**Films that contain bismuth compared by mean nearest-neighbour distance and minimum direct gap**

The table lists mean nearest-neighbour distance and minimum direct gap for 15 films that contain bismuth, calculated with PBE in Quantum ESPRESSO 7.5.

| crystal | crystal structure | film | mean nearest-neighbour distance (Å) | minimum direct gap (eV) |
|---|---|---|---|---|
| BiAsO4(001) | I4_1/a | 5.9 Å | 1.8474 | 2.7 |
| LaAl2BiO6(100) | I-42m | 5.4 Å | 1.9246 | 3.4 |
| AlBiO3(11-20) | R3c | 10.8 Å | 1.9433 | 2.5 |
| Ba2TaBiO6(010) | C2/m | 6.1 Å | 2.1147 | 3.0 |
| KBiO3(11-20) | R-3c | 6.0 Å | 2.1949 | 0.2 |
| BiS2(001) | C2/m | 4.4 Å | 2.4051 | 1.5 |
| NaBiSeS(11-20) | R3m | 8.3 Å | 2.6746 | 1.9 |
| Ga2BiSb(11-20) | R3m | 4.5 Å | 2.6824 | 1.2 |
| ZnHgBiBr(11-20) | P3m1 | 7.0 Å | 2.6906 | 0.8 |
| MgSnBi2(11-20) | R3m | 4.8 Å | 2.8642 | 0.7 |
| In2BiSb(11-20) | – | 7 Å, Bi at the surface | 2.8965 | 0.3 |
| InBi(110) | – | 10 Å, Bi at the surface | 2.9489 | 0.2 |
| Sr2AgAuBi2(11-20) | P-6m2 | 9.8 Å | 2.9573 | 0.3 |
| BaHfBiSb(11-20) | R3m | 4.4 Å | 3.0113 | 0.8 |
| Ba3SrBi2(100) | Immm | 10.6 Å | 3.5603 | 0.2 |

The 5 crystals that contain oxygen have a mean minimum direct gap of 2.4 eV. The others average 0.8 eV. The mean nearest-neighbour distance and the minimum direct gap tend to move in opposite directions: a larger mean nearest-neighbour distance usually comes with a smaller minimum direct gap. BaHfBiSb(11-20) and KBiO3(11-20) go against this. The mean nearest-neighbour distance is 3.0113 Å for BaHfBiSb(11-20) and 2.1949 Å for KBiO3(11-20), while the minimum direct gap is 0.8 eV for BaHfBiSb(11-20) and 0.2 eV for KBiO3(11-20), so BaHfBiSb(11-20) has the larger minimum direct gap despite its larger mean nearest-neighbour distance.